**Debye temperature and shear modulus for a set of crystals that contain tantalum**

The table below lists the Debye temperature and shear modulus of 11 crystals that contain tantalum, all calculated with PET-OMat-S in UPET 0.3.1.

```json
[
  {"crystal": "TaSi2", "structure": "Fddd", "elastic Debye temperature (K)": 498.46, "shear modulus (GPa)": 123},
  {"crystal": "TaCo2O4", "structure": "Imma", "elastic Debye temperature (K)": 403.73, "shear modulus (GPa)": 56},
  {"crystal": "TiTaRu2", "structure": "P2/m", "elastic Debye temperature (K)": 270.31, "shear modulus (GPa)": 46},
  {"crystal": "TaTlPt", "structure": "half-Heusler", "elastic Debye temperature (K)": 226.08, "shear modulus (GPa)": 53},
  {"crystal": "Ta3NbN4", "structure": "C2/c", "elastic Debye temperature (K)": 549.24, "shear modulus (GPa)": 178},
  {"crystal": "TaVSi4", "structure": "P6_222", "elastic Debye temperature (K)": 584.04, "shear modulus (GPa)": 125},
  {"crystal": "Ta2Nb3Mo", "structure": "P-3m1", "elastic Debye temperature (K)": 188.62, "shear modulus (GPa)": 24},
  {"crystal": "TaNb2MoAs8", "structure": "Pm", "elastic Debye temperature (K)": 390.48, "shear modulus (GPa)": 78},
  {"crystal": "Hf2Ta3CN4", "structure": "Cm", "elastic Debye temperature (K)": 431.93, "shear modulus (GPa)": 121},
  {"crystal": "TaNbAlMo3", "structure": "Cmm2", "elastic Debye temperature (K)": 324.14, "shear modulus (GPa)": 60},
  {"crystal": "TaVCN", "structure": "Pmm2", "elastic Debye temperature (K)": 641.79, "shear modulus (GPa)": 187}
]
```

As a rule, though not without exceptions, the crystals whose Debye temperature is higher are also those whose shear modulus is higher. Contrary to this tendency, TaCo2O4 has a higher Debye temperature than TaNb2MoAs8 (403.73 K against 390.48 K), while its shear modulus is lower (56 GPa against 78 GPa). For the 3 crystals in the table that contain nitrogen, the Debye temperature averages 540.99 K. The other crystals have a mean Debye temperature of 360.73 K.